**A survey of nitrogen vacancies: computed maximum gap near the Fermi level, defect formation energy, outward shift of the neighbours and maximum shift of a host atom**

The following table reports calculated values of the maximum gap near the Fermi level, defect formation energy, outward shift of the neighbours and maximum shift of a host atom for 9 nitrogen vacancies, obtained at the PBEsol level in VASP 6.6.1.

| crystal | crystal structure | defect | max. gap near the Fermi level (eV) | defect formation energy (eV) | mean outward shift of neighbours (Å) | max. shift of a host atom (Å) |
|---|---|---|---|---|---|---|
| YAl4GaN6 | Cm | N vacancy (site 1 of 6), cell of 35 atoms | 1.0 | 3.02 | -0.110 | 0.2 |
| ZnSiN2 | R3m | N vacancy (next to 3 Si and 1 Zn), −1.2% biaxial strain in the (0001) plane, cell of 27 atoms | 0.5 | 5.02 | -0.061 | 0.2 |
| Ga4InN5 | I-4 | N vacancy (next to 3 Ga and 1 In), cell of 29 atoms | 1.9 | 3.09 | -0.040 | 0.3 |
| Zr3Si3N8 | R3 | N vacancy (next to 3 Si), cell of 27 atoms | 1.1 | 4.65 | 0.018 | 0.2 |
| ScAlInN3 | P3m1 | N vacancy (next to 3 Al and 3 In), cell of 23 atoms | 1.0 | 2.63 | 0.034 | 0.1 |
| YSc2In2N5 | Cm | N vacancy (next to 3 In and 3 Sc), cell of 29 atoms | 0.6 | 2.33 | 0.051 | 0.2 |
| Zr2SN2 | P6_3/mmc | N vacancy, cell of 29 atoms | 0.5 | 3.01 | 0.052 | 0.1 |
| Sc3AlN4 | R-3m | N vacancy (next to 6 Sc), cell of 31 atoms | 0.3 | 3.88 | 0.057 | 0.1 |
| Mg4Si3SnN8 | P-4 | N vacancy (next to 1 Si), cell of 31 atoms | 1.9 | 3.52 | 0.089 | 0.3 |

The data suggest that the maximum shift of a host atom is generally larger in crystals whose maximum gap near the Fermi level is larger. One pair that goes against it is the N vacancy in ScAlInN3 and the N vacancy in ZnSiN2. Although the N vacancy in ScAlInN3 has the larger maximum gap near the Fermi level, 1.0 eV compared with 0.5 eV, its maximum shift of a host atom of 0.1 Å is smaller than the 0.2 Å of the N vacancy in ZnSiN2.

Throughout, the defects are taken to be neutral, and their energies are referred to the pure elements with which atoms are exchanged.